**Computed volume per atom and formation energy for crystals that contain carbon**

The following 20 crystals that contain carbon are shown with volume per atom and formation energy. The calculations used SevenNet-l3i5+D3(BJ) and were run in SevenNet. The mean atomic mass comes from the chemical formula, not from the calculations.

\begin{tabular}{lrrrr}
\hline
crystal & structure & volume per atom (Å³) & mean atomic mass (u) & formation energy (eV/atom) \\
\hline
SnC & wurtzite & 15.9 & 65 & 0.696 \\
H8Se3C16 & P2\_12\_12\_1 & 11.1 & 16 & 0.107 \\
HfSiC2 & P6\_3mc & 13.3 & 58 & -0.027 \\
H8SeC9 & P2\_1/c & 10.3 & 11 & -0.033 \\
H6C8S & P2\_1 & 10.4 & 9 & -0.039 \\
H6C8O & P2\_1 & 9.8 & 8 & -0.091 \\
CuH12C4N20Cl2 & P4nc & 10.0 & 12 & -0.105 \\
Ga2CS & R3m & 15.7 & 46 & -0.141 \\
HfSi5C6 & P3m1 & 11.1 & 33 & -0.197 \\
SiC & wurtzite & 10.3 & 20 & -0.314 \\
SiC & P6\_3mc & 10.3 & 20 & -0.315 \\
SiC & P3m1 & 10.3 & 20 & -0.315 \\
SiC & zinc blende & 10.3 & 20 & -0.317 \\
Na2Sr2CS & P-6 & 21.1 & 44 & -0.390 \\
Sn3CO8 & R3m & 23.0 & 41 & -0.945 \\
GeC3O8 & C2 & 9.2 & 20 & -1.045 \\
ZnCdC2O6 & R-3 & 10.6 & 30 & -1.425 \\
Si3CO8 & P3m1 & 15.2 & 19 & -2.186 \\
KSrCO3F & P-6m2 & 16.3 & 29 & -2.512 \\
Ca2SiCO6 & R32 & 13.1 & 22 & -2.540 \\
\hline
\end{tabular}

A larger volume per atom goes with a higher mean atomic mass in most cases here. An exception is H6C8S. It has a larger volume per atom than GeC3O8 (10.4 Å³ and 9.2 Å³), yet a lower mean atomic mass (9 u and 20 u). Si3CO8 and ZnCdC2O6 likewise do not follow the tendency. With 15.2 Å³, the volume per atom of Si3CO8 is larger than the 10.6 Å³ of ZnCdC2O6. Its mean atomic mass of 19 u is nonetheless lower than 30 u.